### Progress table: substitution energy and distance to the site's neighbours of molybdenum-doped crystals

Below are the substitution energy and distance to the site's neighbours for 7 molybdenum-doped crystals. I obtained every value from r2SCAN calculations run in the unnamed code.

```
crystal   crystal structure                      defect  substitution energy (eV)  mean distance to neighbours (Å)
SrTiO3     cubic perovskite  Mo-doped, cell of 40 atoms                     4.272                             1.96
GaN                wurtzite  Mo-doped, cell of 36 atoms                     3.764                             2.02
V2N3                  P-3m1  Mo-doped, cell of 35 atoms                     1.241                             2.07
TaNb4N5               P-6m2  Mo-doped, cell of 40 atoms                     1.382                             2.21
TiTaNbC3               P3m1  Mo-doped, cell of 24 atoms                     1.651                             2.21
Rh                      fcc  Mo-doped, cell of 27 atoms                    -1.281                             2.66
HfW2            cubic Laves  Mo-doped, cell of 24 atoms                     0.017                             2.68
```

On the whole, a smaller distance to the site's neighbours is mostly found in the crystals whose substitution energy is higher. The trend fails for Mo-doped TiTaNbC3 and Mo-doped V2N3. Mo-doped TiTaNbC3 leads in substitution energy, 1.651 eV to 1.241 eV, and yet its distance to the site's neighbours of 2.21 Å is larger than the 2.07 Å of Mo-doped V2N3. I find the highest substitution energy for Mo-doped SrTiO3, at 4.272 eV, and the lowest substitution energy for Mo-doped Rh, at -1.281 eV. The defects are neutral, and their energies are for atoms exchanged with the pure elements.